Calculated with PBE+D3(BJ) in VASP 6.6.1: mean nearest-neighbour distance and density for 6 crystals of space group Pna2_1. The mean atomic mass column comes from the formula, not from the calculations.

| crystal | mean nearest-neighbour distance (Å) | density (g/cm³) | mean atomic mass (u) |
|---|---|---|---|
| LiH3CO3 | 1.209 | 1.5 | 8.7 |
| SiO2 | 1.624 | 2.3 | 20.0 |
| MgSiN2 | 1.823 | 3.2 | 20.1 |
| GaCuO2 | 1.896 | 5.7 | 41.3 |
| ZnCl2 | 2.284 | 3.1 | 45.4 |
| SbOF | 2.008 | 5.1 | 52.3 |

Of all entries, ZnCl2 has the largest mean nearest-neighbour distance, 2.284 Å, and LiH3CO3 the smallest mean nearest-neighbour distance, 1.209 Å. On the whole, mean nearest-neighbour distance follows mean atomic mass: the higher the mean atomic mass, the larger the mean nearest-neighbour distance, with exceptions. SbOF and ZnCl2 go against this: SbOF has the higher mean atomic mass (52.3 u against 45.4 u) but the smaller mean nearest-neighbour distance (2.008 Å against 2.284 Å).